Calculated mean nearest-neighbour distance, surface energy, maximum atomic spin moment and density of states near the Fermi level for films with (110) faces

The table lists mean nearest-neighbour distance, surface energy, maximum atomic spin moment and density of states near the Fermi level for 12 films with (110) faces. All values were calculated at the PBEsol level with VASP 6.6.1.

```
crystal,crystal structure,film,mean nearest-neighbour distance (Å),surface energy (J/m²),max. spin moment of an atom (μB),DOS within 0.2 eV of the Fermi level (states/eV per atom)
Co(110),fcc,11.0 Å,2.3805,2.89,1.8,1.19
FeCo3(110),Pmmm,6.0 Å,2.4249,2.50,2.7,0.93
Fe2Ni(110),I4/mmm,8.6 Å,2.4249,2.76,2.8,1.02
Mn2FeNi(110),P4/mmm,4.0 Å,2.4345,2.53,3.6,0.86
DyMg(110),CsCl type,5.3 Å,3.2268,0.59,4.5,3.43
Fe3Ni2(110),C2/m,11.3 Å,2.3866,2.58,2.7,0.98
Ni(110),fcc,11.0 Å,2.3944,2.71,0.7,1.81
Al2CoAg(110),P4mm,9.0 Å,2.4659,1.24,0.5,0.64
CoNiPdPt(110),P4mm,5.6 Å,2.5493,2.37,2.1,1.49
Fe3Sn(110),Fm-3m,8.4 Å,2.4786,1.72,2.6,0.93
MnCoNiPd(110),Pmm2,8.5 Å,2.4398,1.95,3.7,0.98
MnRh(110),CsCl type,12.7 Å,2.5486,2.28,3.7,0.97
```

Mean nearest-neighbour distance ranges from 2.3805 Å for Co(110) to 3.2268 Å for DyMg(110). A larger mean nearest-neighbour distance mostly goes with a lower surface energy. CoNiPdPt(110) departs from the tendency relative to Al2CoAg(110): mean nearest-neighbour distance 2.5493 Å against 2.4659 Å, surface energy 2.37 J/m² against 1.24 J/m². Its surface energy is thus higher although its mean nearest-neighbour distance is larger. The tendency also fails for Fe2Ni(110) relative to Fe3Ni2(110). With mean nearest-neighbour distance values of 2.4249 Å and 2.3866 Å, Fe2Ni(110) has the larger mean nearest-neighbour distance, whereas its surface energy of 2.76 J/m² is higher than the value of 2.58 J/m² for Fe3Ni2(110).